## Calculated density of states near the Fermi level, density, volume per atom and formation energy of crystals that contain molybdenum

The table below lists the density of states near the Fermi level, density, volume per atom and formation energy of 8 crystals that contain molybdenum. All values were calculated with r2SCAN+SOC using the unnamed plane-wave code.

```
crystal             DOS within 0.2 eV of the Fermi level (states/eV per atom)  density (g/cm³)  volume per atom (Å³)  formation energy (eV/atom)
W2MoN3 (I4/mmm)                                                           0.3             13.6                10.280                      -0.107
MoSi2C3 (P3m1)                                                            0.2              4.7                11.179                       0.040
W2MoSi6 (C2/m)                                                            0.1              8.7                13.393                      -0.349
TiAl4Mo (Amm2)                                                            0.6              4.6                15.279                      -0.336
Ti2Pd3MoGe3 (Amm2)                                                        0.7              8.7                15.402                      -0.511
AgPtW3Mo3 (Pmmm)                                                          0.6             15.2                15.628                       0.260
Ta3WMo2 (P4/mmm)                                                          0.7             15.2                16.679                      -0.169
Zr3Mo2 (R-3m)                                                             0.9              7.9                19.695                      -0.022
```

Of all the crystals listed, Zr3Mo2 has the highest density of states near the Fermi level, at 0.9 states/eV per atom. The lowest density of states near the Fermi level belongs to W2MoSi6, at 0.1 states/eV per atom. If we compare the density of states near the Fermi level with the volume per atom, we see a general tendency for a higher density of states near the Fermi level to come with a larger volume per atom. An exception is W2MoN3. Its density of states near the Fermi level (0.3 states/eV per atom) is higher than that of W2MoSi6 (0.1 states/eV per atom), while its volume per atom (10.280 Å³) is smaller than that of W2MoSi6 (13.393 Å³).